**Results for net spin moments per atom of crystals that contain cerium**

In the table that follows, 8 crystals that contain cerium are listed together with their net spin moments per atom, as calculated with r2SCAN in the unnamed plane-wave code. All calculations were performed on structures that had been relaxed with PBEsol beforehand. No calculation enters the mean atomic mass, which is fixed by the formula of each crystal.

| crystal | structure | mean atomic mass (u) | net moment per atom (μB) |
|---|---|---|---|
| CeGdCuO4 | Cmcm | 60.70 | 1.1 |
| CeNiAs | P6_3/mmc | 91.25 | 0.3 |
| LaCeAl2Sn2 | P-6m2 | 95.07 | 0.2 |
| LaCeCu2Sn2 | P-6m2 | 107.26 | 0.2 |
| CeB3C3 | R3m | 29.80 | 0.1 |
| Cs3CeF6 | Fm-3m | 65.28 | 0.1 |
| K3CeF6 | Fm-3m | 37.14 | 0.1 |
| CeYIr6B4 | P6/mmm | 118.80 | 0.0 |

Within this set of crystals, the net spin moment per atom shows no evident dependence on the mean atomic mass.

Not all of the crystals considered here are necessarily accessible in practice. Calculations of this kind do not decide that question, and some of the crystals exist only on paper.